A table of crystals of space group F-43m: Fermi velocity, volume per atom and density

What follows is a set of 10 crystals of space group F-43m, with the Fermi velocity, volume per atom and density of each worked out by calculation with LDA in VASP.

| crystal | mean Fermi velocity (×10⁵ m/s) | volume per atom (Å³) | density (g/cm³) |
|---|---|---|---|
| TiIrWMo | 3.7 | 14.73 | 14.65 |
| TiTaIrMo | 4.5 | 15.14 | 14.17 |
| Ni2AuBi | 3.9 | 15.71 | 13.83 |
| CuAgPtSn | 10.2 | 15.62 | 12.90 |
| NbNiWMo | 2.7 | 14.60 | 12.26 |
| CuAgPdSn | 10.6 | 15.45 | 10.65 |
| TaMnAlNi | 3.0 | 12.66 | 10.54 |
| LiZnAuSn | 10.7 | 16.67 | 9.66 |
| Li2AgPb | 10.5 | 17.43 | 7.83 |
| Li2AgSn | 10.4 | 16.32 | 6.12 |

As a loose trend, the volume per atom is larger in those crystals whose Fermi velocity is higher. The trend is not without exceptions. The Fermi velocity of CuAgPdSn is higher than that of Ni2AuBi, 10.6 ×10⁵ m/s compared with 3.9 ×10⁵ m/s, but the volume per atom of CuAgPdSn is smaller: 15.45 Å³ against 15.71 Å³. The 4 crystals that contain tin have a mean Fermi velocity of 10.5 ×10⁵ m/s, against 4.7 ×10⁵ m/s for the rest.

Whether all of these crystals can be made is a question that calculations of this sort leave open. Some have never existed outside a computer.